## A table of outward shift of the neighbours, defect formation energy and maximum gap near the Fermi level for point defects in crystals that contain tellurium

We used the unnamed code with r2SCAN+D3(BJ)-ATM to calculate the outward shift of the neighbours, defect formation energy and maximum gap near the Fermi level of 10 point defects in crystals that contain tellurium. The table shows what came out.

| crystal | crystal structure | defect | mean outward shift of neighbours (Å) | defect formation energy (eV) | max. gap near the Fermi level (eV) |
|---|---|---|---|---|---|
| CaTe | rock salt | Ca vacancy, cell of 31 atoms | 0.02 | 2.275 | 1.99 |
| MgTe | rock salt | Te vacancy, cell of 53 atoms | 0.09 | 3.511 | 0.98 |
| CdHg2Te2Se | P3m1 | Cd vacancy, cell of 23 atoms | -0.14 | 2.616 | 0.31 |
| W2Mo2TeSe7 | P3m1 | Se vacancy (site 5 of 7), cell of 35 atoms | -0.08 | 3.427 | 0.62 |
| Mo4TeSe4S3 | Cm | Se-on-S antisite (site 3 of 3), cell of 24 atoms | 0.02 | 0.495 | 0.86 |
| Mg2Zn4Te5Se | P3m1 | Zn-on-Te antisite (site 5 of 5), cell of 36 atoms | -0.07 | 4.137 | 0.63 |
| Ga2Ag2Te3S | C2 | Ga vacancy, cell of 31 atoms | -0.19 | 2.943 | 0.95 |
| YBiTeO2 | I4mm | Bi vacancy, cell of 24 atoms | 0.22 | 3.265 | 1.97 |
| Zn2Cd3Te3S2 | R3m | S vacancy (next to 3 Cd and 1 Zn), cell of 29 atoms | -0.24 | 3.472 | 0.75 |
| Zn3TeO6 | R3 | Zn vacancy (site 3 of 3), cell of 39 atoms | 0.14 | 6.182 | 2.03 |

When we compare the maximum gap near the Fermi level with the outward shift of the neighbours, we see that a larger maximum gap near the Fermi level usually comes with a larger outward shift of the neighbours. One case that goes against this is the Ga vacancy in Ga2Ag2Te3S compared with the Zn-on-Te antisite in Mg2Zn4Te5Se. With a maximum gap near the Fermi level of 0.95 eV against 0.63 eV, the Ga vacancy in Ga2Ag2Te3S has the larger maximum gap near the Fermi level, but its outward shift of the neighbours of -0.19 Å is smaller than the -0.07 Å of the Zn-on-Te antisite in Mg2Zn4Te5Se. Every defect is neutral, and the energies count atoms as coming from or going to the pure elements.